Below you'll find the band gaps of 17 crystals of space group Cm that contain arsenic. Everything was calculated in GPAW 26.7.0 at the PBE+D3(BJ) level. All structures had already been relaxed with PBEsol before these calculations. The mean atomic mass is fixed by the formula alone and isn't an output of the calculations.

\begin{tabular}{lrr}
\hline
crystal & mean atomic mass (u) & band gap (eV) \\
\hline
AlIn4Sb3As2 & 100.14 & 0.00 \\
AlGaIn4Sb4As2 & 99.41 & 0.00 \\
Ga2In4Sb3As3 & 99.06 & 0.00 \\
Ga2In2SbAs3 & 89.45 & 0.00 \\
In5As2P3 & 81.69 & 0.23 \\
AlGa7Sb3As5 & 78.43 & 0.00 \\
Al3In2Sb2As3 & 77.89 & 0.68 \\
Ga2In4As3P3 & 76.37 & 0.27 \\
Ga3InAs2P2 & 66.97 & 0.80 \\
GaAlAs2 & 61.64 & 1.12 \\
Ga4In2AsP5 & 61.53 & 0.61 \\
AlGa7As5P3 & 61.41 & 1.02 \\
Al5Sb2As3 & 60.32 & 1.10 \\
Al3In3As2P4 & 58.26 & 1.43 \\
AlGa7As5N3 & 58.23 & 0.00 \\
AlGa4InAs2P4 & 57.87 & 1.30 \\
Al3Ga3As2P4 & 46.99 & 1.41 \\
\hline
\end{tabular}

Crystals with a higher mean atomic mass mostly have a smaller band gap. It doesn't hold for Al3In2Sb2As3 compared with AlGa7As5N3. Its mean atomic mass is higher (77.89 u against 58.23 u), yet its band gap, at 0.68 eV, is larger than that of AlGa7As5N3, at 0.00 eV. Take the 7 crystals that contain antimony: mean band gap 0.25 eV. The others: mean band gap 0.82 eV.